### Results for films with (11-20) faces: minimum direct gap, surface energy and mean nearest-neighbour distance

Listed are 10 films with (11-20) faces with their minimum direct gap, surface energy and mean nearest-neighbour distance, as calculated in SIESTA 5.4.2 with PBEsol.

| crystal | crystal structure | film | minimum direct gap (eV) | surface energy (J/m²) | mean nearest-neighbour distance (Å) |
|---|---|---|---|---|---|
| Pb2SeS(11-20) | R-3m | 8.6 Å | 1.2 | 0.4 | 2.797 |
| HgZnTe2(11-20) | P3m1 | 4.5 Å | 2.5 | 0.3 | 2.637 |
| GaCuTe2(11-20) | R-3m | 4.0 Å | 1.3 | 0.4 | 2.503 |
| Ca2NCl(11-20) | P-3m1 | 5.4 Å | 0.8 | 1.1 | 2.363 |
| La2O3(11-20) | P-3m1 | 9.8 Å | 3.3 | 1.2 | 2.334 |
| InN(11-20) | wurtzite | 9.0 Å | 0.5 | 1.4 | 2.135 |
| Ga2PN(11-20) | P3m1 | 7.0 Å | 1.1 | 0.5 | 2.016 |
| ZnCdO2(11-20) | R3m | 5.0 Å | 1.2 | 1.0 | 1.956 |
| TaAgO3(11-20) | R-3c | 5.5 Å | 2.5 | 0.9 | 1.955 |
| LiAlO2(11-20) | R-3m | 8.4 Å | 3.5 | 2.4 | 1.895 |

Sorting by minimum direct gap gave no clear order in mean nearest-neighbour distance. The minimum direct gap ranged from 0.5 eV for InN(11-20) to 3.5 eV for LiAlO2(11-20). The 3 crystals that contain nitrogen had a mean minimum direct gap of 0.8 eV, the others one of 2.2 eV.